# Films that contain phosphorus: mean nearest-neighbour distance and ionisation energy

For each of 12 films that contain phosphorus the table gives mean nearest-neighbour distance and ionisation energy from PBE calculations run in VASP 6.6.1.

```
crystal           crystal structure                    film  mean nearest-neighbour distance (Å)  ionisation energy (eV)
AlP(110)                zinc blende                   5.8 Å                                2.353                    5.58
Al4GaAsP4(010)                   Cm                   7.9 Å                                2.360                    5.59
Al4GaAs2P3(100)                Imm2                   7.9 Å                                2.373                    5.52
AlGa2InP4(010)                   Cm                   7.9 Å                                2.380                    5.45
Ga5As3P2(11-20)                 R3m                   6.0 Å                                2.411                    5.16
Al4SbAsP2(010)                   Cm                  10.1 Å                                2.412                    5.22
In5As2P2N(11-20)                R3m                   4.2 Å                                2.413                    5.29
Ga2SbP(11-20)                     –  8 Å, Sb at the surface                                2.428                    4.94
AlGaSbP(11-20)                 P3m1                   6.2 Å                                2.438                    5.05
GaInAsP(100)                 Pmn2_1                   8.3 Å                                2.442                    5.15
MgSnP2(110)                   I-42d                   8.4 Å                                2.500                    5.43
Ga2In3As4P(100)                Imm2                   8.4 Å                                2.537                    4.91
```

Of all entries, Al4GaAsP4(010) reaches the highest ionisation energy, 5.59 eV, while Ga2In3As4P(100) has the lowest ionisation energy, 4.91 eV. Sorting by ionisation energy roughly reverses the order by mean nearest-neighbour distance, with smaller mean nearest-neighbour distances mostly among crystals of higher ionisation energy. Not every pair fits. Although the ionisation energy of MgSnP2(110) is higher than that of Ga5As3P2(11-20) (5.43 eV, 5.16 eV), its mean nearest-neighbour distance, 2.500 Å, is larger than the 2.411 Å of Ga5As3P2(11-20). Averaged over the 3 crystals that contain antimony, the ionisation energy is 5.07 eV, against 5.34 eV for the rest.